## Results for the Fermi velocity and degree of spin polarisation near the Fermi level of crystals that contain nickel

For 14 crystals that contain nickel, the Fermi velocity and degree of spin polarisation near the Fermi level were computed at the r2SCAN level with the unnamed code. The values are given in the table. The geometries were taken from an earlier relaxation with PBE.

```
crystal                mean Fermi velocity (×10⁵ m/s)  degree of spin polarisation (%)
FeNi (P4/mmm)                                     5.0                               54
MnCoNiPd (Pmmm)                                   4.7                               47
MnFeNi (I4mm)                                     4.5                               32
CoNiGe2 (Pmm2)                                    4.1                               42
CoNiCu (Fmm2)                                     3.7                               65
FeNi3 (R-3m)                                      3.4                               71
NiCuIr (Fmm2)                                     3.4                               52
CoNiPdPt (Pmmm)                                   3.4                               72
Ni2Pd (P-3m1)                                     3.1                               74
CoNi2Ru (C2/m)                                    3.0                               39
Fe2CoNi (Imm2)                                    2.9                               69
MnAlNiSi (F-43m)                                  2.9                               65
Fe2NiRu (P4/mmm)                                  2.5                               47
NiMoSi (half-Heusler)                             1.7                               38
```

The calculations placed Ni2Pd at the top of the range in degree of spin polarisation near the Fermi level, with 74 %, and MnFeNi at the bottom, with 32 %. The values gave no indication of a clear link between the Fermi velocity and the degree of spin polarisation near the Fermi level.